For 7 crystals that contain oxygen, the band gaps listed here were calculated with r2SCAN, using GPAW 26.7.0. Mean atomic masses are taken from the formula rather than from the calculations.

| crystal | mean atomic mass (u) | band gap (eV) |
|---|---|---|
| Sr2MgWO6 (Fm-3m) | 48 | 3.34 |
| SnSiO4 (Pmn2_1) | 35 | 2.89 |
| NaNbO3 (Amm2) | 33 | 2.58 |
| AlInAg2W4O16 (P2) | 56 | 2.31 |
| InHgO2 (P6_3/mmc) | 87 | 0.00 |
| HfTaNb2O8 (Pmmm) | 56 | 0.00 |
| HfCdCu2O4 (I4mm) | 60 | 0.00 |

As a rule, the band gap tends to be smaller where the mean atomic mass is higher. An exception appears with Sr2MgWO6 and NaNbO3. Although Sr2MgWO6 has the higher mean atomic mass (48 u against 33 u), its band gap of 3.34 eV is larger than the 2.58 eV of NaNbO3.